## Crystals that contain aluminium, effective electron mass and minimum direct gap

The effective electron mass and minimum direct gap in this table come from HLE17 calculations in VASP and cover 6 crystals that contain aluminium. Structure relaxation was done earlier with HSE06, and I kept those structures here. The mean atomic mass column comes from the chemical formula alone.

| crystal | mean atomic mass (u) | electron mass (mₑ) | minimum direct gap (eV) |
|---|---|---|---|
| AlGaAu2Se4 (I-4) | 101 | 0.082 | 0.53 |
| AlCdSbSe (R3m) | 85 | 0.128 | 1.17 |
| Al2Au2SeS3 (C2) | 78 | 0.310 | 2.26 |
| AlGaCu2Se4 (I-4) | 67 | 0.171 | 1.34 |
| Al2Cu2SeS3 (C2) | 45 | 0.264 | 2.57 |
| AlN (wurtzite) | 20 | 0.326 | 4.88 |

Minimum direct gap ranges from 0.53 eV for AlGaAu2Se4 up to 4.88 eV for AlN. On the whole, mean atomic mass falls as minimum direct gap rises in this table, with some exceptions. One case against the trend: for Al2Au2SeS3 the minimum direct gap is 2.26 eV and the mean atomic mass is 78 u, for AlGaCu2Se4 the minimum direct gap is 1.34 eV and the mean atomic mass is 67 u. The larger minimum direct gap here comes with the higher mean atomic mass.